Below are 7 crystals of two elements. The band gaps shown for them are LDA results from GPAW. The structures were relaxed beforehand. That was done with HSE06. One column is different. The mean atomic mass comes from the formula, not from the calculations.

| crystal | structure | band gap (eV) | mean atomic mass (u) |
|---|---|---|---|
| Y2O3 | R-3c | 4.4 | 45 |
| ZrO2 | Pbcn | 4.2 | 41 |
| ZrO2 | I4_1/amd | 3.9 | 41 |
| GeO2 | I-42d | 3.8 | 35 |
| SnS2 | Fd-3m | 1.1 | 61 |
| CdS | zinc blende | 0.8 | 72 |
| CdSe | wurtzite | 0.3 | 96 |

Y2O3 has the largest band gap here, 4.4 eV. CdSe has the smallest, 0.3 eV. Now compare the mean atomic mass with the band gap. Crystals whose mean atomic mass is higher mostly have a smaller band gap. This is a tendency, not a strict rule. Y2O3 and GeO2 break the pattern. The mean atomic mass of Y2O3 is higher: 45 u against 35 u. But its band gap is larger: 4.4 eV against 3.8 eV. Now split the table. 4 crystals contain oxygen. Their mean band gap is 4.1 eV. The others average 0.7 eV.

Keep in mind that LDA tends to give band gaps below the measured values.